### Calculated minimum direct gap, mean nearest-neighbour distance and minimum optical phonon frequency for crystals that contain sulfur

For 8 crystals that contain sulfur, the minimum direct gap, mean nearest-neighbour distance and minimum optical phonon frequency were calculated at the LDA level using CP2K. The results are collected in the following table.

| crystal | structure | minimum direct gap (eV) | mean nearest-neighbour distance (Å) | min. optical phonon at Γ (cm⁻¹) |
|---|---|---|---|---|
| CdS | NiAs type | 0.481 | 2.705 | 59.95 |
| Zn3HgSe2S2 | P3m1 | 0.645 | 2.364 | 29.87 |
| MoSeS | P-6m2 | 0.892 | 2.449 | 32.25 |
| Zn5HgS6 | P3m1 | 0.905 | 2.313 | 27.33 |
| GaS | R-3m | 1.403 | 2.317 | 74.94 |
| Y2S3 | P-3m1 | 1.808 | 2.673 | 95.43 |
| SiS2 | P3_121 | 2.267 | 2.130 | 62.51 |
| La2SO2 | P-3m1 | 3.362 | 2.514 | 110.32 |

The largest minimum direct gap in the table belongs to La2SO2, with 3.362 eV. The smallest belongs to CdS, with 0.481 eV. As a rule, though not without exception, a crystal with a higher minimum optical phonon frequency also has a larger minimum direct gap. An exception: CdS has a higher minimum optical phonon frequency than Zn5HgS6 (59.95 cm⁻¹ and 27.33 cm⁻¹), but the minimum direct gap of CdS, 0.481 eV, is smaller than that of Zn5HgS6, 0.905 eV.